This table collects the shear modulus, mean nearest-neighbour distance and elastic constant C44 of 10 crystals of space group R-3m that contain oxygen. The values come from r2SCAN calculations carried out in the unnamed code.

<table>
<tr><th>crystal</th><th>shear modulus (GPa)</th><th>mean nearest-neighbour distance (Å)</th><th>C44 (GPa)</th></tr>
<tr><td>AlGaCu2O4</td><td>76.32</td><td>1.88</td><td>36.87</td></tr>
<tr><td>CuScO2</td><td>49.34</td><td>1.90</td><td>20.85</td></tr>
<tr><td>YCuO2</td><td>36.57</td><td>1.93</td><td>14.62</td></tr>
<tr><td>CuBiO2</td><td>20.47</td><td>1.95</td><td>8.71</td></tr>
<tr><td>AlGaAu2O4</td><td>67.95</td><td>1.99</td><td>31.17</td></tr>
<tr><td>GaAgO2</td><td>48.57</td><td>2.02</td><td>13.50</td></tr>
<tr><td>AlInAu2O4</td><td>47.85</td><td>2.05</td><td>23.67</td></tr>
<tr><td>LiRhO2</td><td>57.26</td><td>2.09</td><td>40.50</td></tr>
<tr><td>LaAgO2</td><td>23.17</td><td>2.14</td><td>7.71</td></tr>
<tr><td>BaHgO2</td><td>10.71</td><td>2.15</td><td>3.99</td></tr>
</table>

No crystal in the table exceeds the shear modulus of AlGaCu2O4, which is 76.32 GPa. None falls below that of BaHgO2, which is 10.71 GPa. The shear modulus and the elastic constant C44 broadly increase together across the table. The trend does not hold for AlGaCu2O4 against LiRhO2. Although AlGaCu2O4 has a higher shear modulus, 76.32 GPa compared with 57.26 GPa, its elastic constant C44 of 36.87 GPa is lower than the 40.50 GPa of LiRhO2. Crystals that contain gallium, 3 in number, show a mean shear modulus of 64.28 GPa, while the others show 35.05 GPa.